# Computed band gap and lattice parameter a of crystals of space group I-4 that contain lead

I ran PBE calculations in CP2K for 11 crystals of space group I-4 that contain lead, and the table gives the band gap and lattice parameter a that came out of them. The mean atomic mass is given by the formula and does not depend on the calculations.

| crystal | mean atomic mass (u) | band gap (eV) | a (Å) |
|---|---|---|---|
| Ca2MgGe2Pb | 76 | 0.0 | 7.0981 |
| BaHfSnPbO6 | 74 | 3.2 | 5.8890 |
| SrZrHfPbO6 | 66 | 3.4 | 5.8284 |
| BaRuSnPbO6 | 66 | 0.0 | 5.8020 |
| BaSrSnPbO6 | 65 | 0.5 | 5.9295 |
| BaSrRuPbO6 | 63 | 0.0 | 5.9198 |
| SrHfTiPbO6 | 62 | 2.5 | 5.7021 |
| SrZrSnPbO6 | 60 | 3.1 | 5.8368 |
| SrZrTiPbO6 | 53 | 2.4 | 5.7304 |
| SrMgMoPbO6 | 51 | 2.1 | 5.6647 |
| SiPbO4 | 50 | 1.8 | 5.4367 |

The lattice parameter a ranges from 5.4367 Å for SiPbO4 to 7.0981 Å for Ca2MgGe2Pb. A larger lattice parameter a usually goes with a higher mean atomic mass here.

Compare BaSrRuPbO6 with SrZrHfPbO6. Although BaSrRuPbO6 has the larger lattice parameter a, 5.9198 Å against 5.8284 Å, its mean atomic mass of 63 u is lower than that of SrZrHfPbO6, 66 u. The same kind of exception occurs with BaSrSnPbO6 and BaHfSnPbO6. Although BaSrSnPbO6 has a larger lattice parameter a (5.9295 Å, versus 5.8890 Å for BaHfSnPbO6), its mean atomic mass is lower, namely 65 u versus 74 u.

With PBE, the calculated band gaps usually come out smaller than the measured values.